Minimum direct gap and electron affinity across films that contain zirconium, computed values

For 14 films that contain zirconium we computed the minimum direct gap and electron affinity with HSE06@PBE in GPAW, and the results are collected in the table. The crystal structures were relaxed beforehand with PBEsol, a different method from the one used for these values.

```json
[
  {"crystal": "ZrPdSn(110)", "crystal structure": "half-Heusler", "film": "4.5 Å", "minimum direct gap (eV)": 1.0, "electron affinity (eV)": 3.5},
  {"crystal": "ZrHfS4(010)", "crystal structure": "P2_1/c", "film": "9.4 Å", "minimum direct gap (eV)": 1.8, "electron affinity (eV)": 5.1},
  {"crystal": "ZrSnS4(110)", "crystal structure": "Imma", "film": "10.3 Å", "minimum direct gap (eV)": 2.0, "electron affinity (eV)": 4.8},
  {"crystal": "Ba2ZrS4(100)", "crystal structure": "I4/mmm", "film": "12.3 Å", "minimum direct gap (eV)": 2.1, "electron affinity (eV)": 3.2},
  {"crystal": "BaZrS3(001)", "crystal structure": "Pnma", "film": "13.9 Å", "minimum direct gap (eV)": 2.1, "electron affinity (eV)": 4.3},
  {"crystal": "ZrNF(001)", "crystal structure": "P2_1/c", "film": "5.3 Å", "minimum direct gap (eV)": 2.3, "electron affinity (eV)": 1.3},
  {"crystal": "CaZrS3(010)", "crystal structure": "Pnma", "film": "3.7 Å", "minimum direct gap (eV)": 3.5, "electron affinity (eV)": 3.4},
  {"crystal": "ZrSiN2F2(010)", "crystal structure": "Fdd2", "film": "9.8 Å", "minimum direct gap (eV)": 4.2, "electron affinity (eV)": 2.7},
  {"crystal": "Zr3Ge2O10(001)", "crystal structure": "–", "film": "8 Å, Ge at the surface", "minimum direct gap (eV)": 4.4, "electron affinity (eV)": 3.9},
  {"crystal": "ZrHfO4(100)", "crystal structure": "P2_1", "film": "15.1 Å", "minimum direct gap (eV)": 5.3, "electron affinity (eV)": 3.0},
  {"crystal": "ZrGeO4(100)", "crystal structure": "C2/m", "film": "5.6 Å", "minimum direct gap (eV)": 5.4, "electron affinity (eV)": 2.6},
  {"crystal": "MgZr2O5(001)", "crystal structure": "Cmcm", "film": "15.6 Å", "minimum direct gap (eV)": 5.5, "electron affinity (eV)": 1.3},
  {"crystal": "ZrO2(101)", "crystal structure": "–", "film": "15 Å, O at the surface", "minimum direct gap (eV)": 5.8, "electron affinity (eV)": 2.3},
  {"crystal": "ZrSiO4(001)", "crystal structure": "I4_1/a", "film": "13.1 Å", "minimum direct gap (eV)": 6.3, "electron affinity (eV)": 2.4}
]
```

Sorted from the largest minimum direct gap to the smallest minimum direct gap, the list starts with ZrSiO4(001) at 6.3 eV and ends with ZrPdSn(110) at 1.0 eV. Crystals with a larger electron affinity tend to have a smaller minimum direct gap, though this is not a strict rule.

Compare ZrHfO4(100) with ZrNF(001). Although ZrHfO4(100) has a larger electron affinity (3.0 eV versus 1.3 eV), its minimum direct gap is larger (5.3 eV versus 2.3 eV). Likewise, Zr3Ge2O10(001) has a larger electron affinity than Ba2ZrS4(100) (3.9 eV and 3.2 eV), whereas its minimum direct gap, 4.4 eV, is larger than the 2.1 eV of Ba2ZrS4(100). If we split the table into the 6 crystals that contain oxygen and the rest, the mean minimum direct gap comes out at 5.5 eV and 2.4 eV respectively.